Here we look at 11 point defects in crystals that contain zinc. For each of them the table gives the maximum gap near the Fermi level and maximum atomic spin moment, calculated with PBE in Quantum ESPRESSO 7.5.

```
crystal,crystal structure,defect,max. gap near the Fermi level (eV),max. spin moment of an atom (μB)
Zn2Al3GaO8,R-3m,"Zn vacancy, cell of 27 atoms",3.2,0.42
MgZnGeO4,Imma,"Cu-doped, cell of 28 atoms",0.6,0.62
Mg5ZnO6,P2/m,8.33% N,2.7,0.47
Cs2ZnBr4,Pnma,"Te-doped, cell of 28 atoms",2.0,0.34
MgZn2O3,Cm,"N-doped, cell of 36 atoms",1.0,0.47
MgZnSi2O6,R3,7.14% Ga,4.2,0.07
Mg3Zn2O5,R-3m,"Cu-doped, cell of 40 atoms",1.0,0.59
Mg2Zn3O5,C2/m,"N-doped, cell of 30 atoms",1.5,0.31
CaZnF4,I4_1/a,"Zn vacancy, cell of 23 atoms",5.8,0.18
Mg2ZnCdO4,P4mm,"Cu-doped, cell of 32 atoms",0.2,0.52
MgZnO2,Cm,8.33% N,1.0,0.54
```

The maximum atomic spin moment and the maximum gap near the Fermi level tend to move in opposite directions: where the maximum atomic spin moment is larger, the maximum gap near the Fermi level is mostly smaller. The tendency is not without exceptions. Compare the Zn vacancy in Zn2Al3GaO8 with N-doped Mg2Zn3O5: the maximum atomic spin moment of the Zn vacancy in Zn2Al3GaO8, 0.42 μB, is larger than the 0.31 μB of N-doped Mg2Zn3O5, and yet the maximum gap near the Fermi level of the Zn vacancy in Zn2Al3GaO8, 3.2 eV, is larger than that of N-doped Mg2Zn3O5, 1.5 eV. Among the crystals in the table, Cu-doped MgZnGeO4 has the largest maximum atomic spin moment (0.62 μB), and MgZnSi2O6 with 7.14% Ga has the smallest maximum atomic spin moment (0.07 μB).